### The formation energy and band gap of crystals of space group P4/mmm that contain oxygen from calculation

Listed in the table are the formation energy and band gap of 8 crystals of space group P4/mmm that contain oxygen, computed with r2SCAN using the unnamed code.

| crystal | formation energy (eV/atom) | band gap (eV) |
|---|---|---|
| KScTi2O6 | -3.08 | 1.80 |
| Ca2Cr2O5 | -2.61 | 0.00 |
| Yb2SO | -2.58 | 0.00 |
| LiTi2BiO6 | -2.55 | 2.44 |
| SrLuFe2O5 | -2.48 | 0.00 |
| ScNbPb2O6 | -2.48 | 1.79 |
| KNb2AlO6 | -2.35 | 0.00 |
| Si3GeO8 | -1.49 | 1.90 |

In formation energy, Yb2SO and LiTi2BiO6 hardly differ (-2.58 eV/atom and -2.55 eV/atom). In band gap, on the other hand, they are clearly different (0.00 eV and 2.44 eV). We looked for a connection between formation energy and band gap in these data but found none that is clear.